# Results for hafnium-doped crystals: maximum gap near the Fermi level and distance to the site's neighbours

For 10 hafnium-doped crystals, I calculated the maximum gap near the Fermi level and distance to the site's neighbours with PBEsol as implemented in the unnamed code. The results are collected in the following table.

| crystal | crystal structure | defect | max. gap near the Fermi level (eV) | mean distance to neighbours (Å) |
|---|---|---|---|---|
| YSc4InN6 | Cm | Hf-doped, cell of 24 atoms | 0.584 | 2.23 |
| BiFeO3 | R3c | Hf-doped, cell of 30 atoms | 0.794 | 2.08 |
| LiZrAlPd | F-43m | Hf-doped, cell of 32 atoms | 0.866 | 2.72 |
| ScAlInN3 | P-3m1 | Hf-doped, cell of 48 atoms | 1.563 | 2.20 |
| Ba2TaAlO6 | Fm-3m | Hf-doped, cell of 40 atoms | 3.251 | 2.04 |
| BaZrO3 | I4/mcm | Hf-doped, cell of 40 atoms | 3.302 | 2.08 |
| BaSrZr2O6 | I-42m | Hf-doped, cell of 40 atoms | 3.580 | 2.08 |
| LaNbO4 | I4_1/a | Hf-doped, cell of 48 atoms | 4.008 | 1.98 |
| LaAlO3 | R-3c | Hf-doped, cell of 40 atoms | 4.026 | 2.61 |
| CaF2 | fluorite | Hf-doped, cell of 24 atoms | 6.844 | 2.31 |

Of the crystals in the table, Hf-doped CaF2 has the largest maximum gap near the Fermi level (6.844 eV) and Hf-doped YSc4InN6 the smallest (0.584 eV). For these crystals, knowing the maximum gap near the Fermi level says little about the distance to the site's neighbours. Hf-doped LaNbO4 and Hf-doped LaAlO3 have nearly the same maximum gap near the Fermi level (4.008 eV and 4.026 eV), but clearly different distances to the site's neighbours (1.98 Å and 2.61 Å).